### Calculated elastic constant C13, elastic constant C12, elastic constant C11 and Young's modulus of crystals of three elements

The calculations cover 14 crystals of three elements. They were run with MACE-MPA-0 in MACE 0.3.16. The table collects the resulting elastic constant C13, elastic constant C12, elastic constant C11 and Young's modulus.

```
crystal,structure,C13 (GPa),C12 (GPa),C11 (GPa),Young's modulus (GPa)
NiPb3P4,I-42m,47,49.84,55,16.6
GePbC,P3m1,40,41.68,95,30.9
AlGa4P5,R3m,47,56.60,146,106.8
FeAgAs,P4/nmm,82,77.47,167,79.3
LuCuO2,R-3m,93,71.84,198,115.2
CoNi3Ag4,R3m,70,105.80,216,121.6
Co3NiCu4,P4/mmm,127,78.00,288,176.9
Nb2Co3Ag,R-3m,141,182.19,321,147.4
Ta5Cr5N12,P321,84,141.71,343,178.2
Co3Cu2Pt3,R3m,122,154.64,356,213.0
Ti4AlN5,R-3m,145,136.13,414,369.6
FeCoIr6,P4/mmm,228,223.95,522,484.9
WMoB4,P-3m1,210,164.75,607,479.3
HfW5N6,P-31m,262,364.79,646,486.6
```

HfW5N6 has the highest Young's modulus here, 486.6 GPa. NiPb3P4 has the lowest, 16.6 GPa. Crystals with a higher Young's modulus mostly have a higher elastic constant C11 as well. This is a tendency, not a strict rule. AlGa4P5 and FeAgAs do not fit the tendency. AlGa4P5 has a higher Young's modulus (106.8 GPa, against 79.3 GPa for FeAgAs). Its elastic constant C11 is lower all the same (146 GPa, against 167 GPa). Among the crystals that contain nitrogen, 3 in all, the mean Young's modulus is 344.8 GPa. Among the remaining ones it is 179.3 GPa.